Densities of states near the Fermi level of crystals that contain zinc

We calculated the densities of states near the Fermi level of 8 crystals that contain zinc with LDA+SOC, using Elk 10.4.9, and list them in the table. The calculations use crystal structures that had already been relaxed with another method, PBEsol. Unlike the other columns, the mean atomic mass is not calculated but taken from the chemical formula.

```
crystal              mean atomic mass (u)  DOS within 0.2 eV of the Fermi level (states/eV per atom)
MnZn3 (Cu3Au type)                     63                                                       0.54
YZn (CsCl type)                        77                                                       1.19
ZnAg (P4/mmm)                          87                                                       0.24
ZrZn2 (cubic Laves)                    74                                                       1.26
ZnNi (CsCl type)                       62                                                       0.57
NbZn3 (Cu3Au type)                     72                                                       0.34
HfZn2 (cubic Laves)                   103                                                       1.16
TiZn3 (Cu3Au type)                     61                                                       0.77
```

For these crystals, there is no evident connection between the mean atomic mass and the density of states near the Fermi level.